Table of volume per atom and width of the top valence band for crystals of two elements

The following table gives calculated values of volume per atom and width of the top valence band for 10 crystals of two elements. All calculations used PBE+D3(BJ) and were run in the unnamed plane-wave code.

| crystal | volume per atom (Å³) | top valence band width (eV) |
|---|---|---|
| GeSe (GeS type) | 23.54 | 1.54 |
| WSe2 (2H-MoS2 type) | 19.84 | 1.52 |
| MoS2 (3R-MoS2 type) | 17.21 | 1.86 |
| LaI3 (Cmcm) | 38.01 | 0.88 |
| BaH2 (P-3m1) | 16.26 | 3.01 |
| HfS2 (CdI2 type) | 21.65 | 2.10 |
| CdI2 (CdI2 type) | 35.45 | 1.18 |
| CrI3 (BiI3 type) | 32.67 | 0.73 |
| Bi2Te3 (tetradymite) | 33.65 | 1.60 |
| WS2 (2H-MoS2 type) | 17.43 | 1.88 |

The width of the top valence band and the volume per atom tend to run in opposite directions: where the width of the top valence band is larger, the volume per atom is usually smaller. An exception: HfS2 has a larger width of the top valence band than MoS2 (2.10 eV and 1.86 eV), but the volume per atom of HfS2, 21.65 Å³, is larger than that of MoS2, 17.21 Å³. Averaged over the 3 crystals that contain iodine, the volume per atom is 35.38 Å³, compared with 21.37 Å³ for the remaining crystals.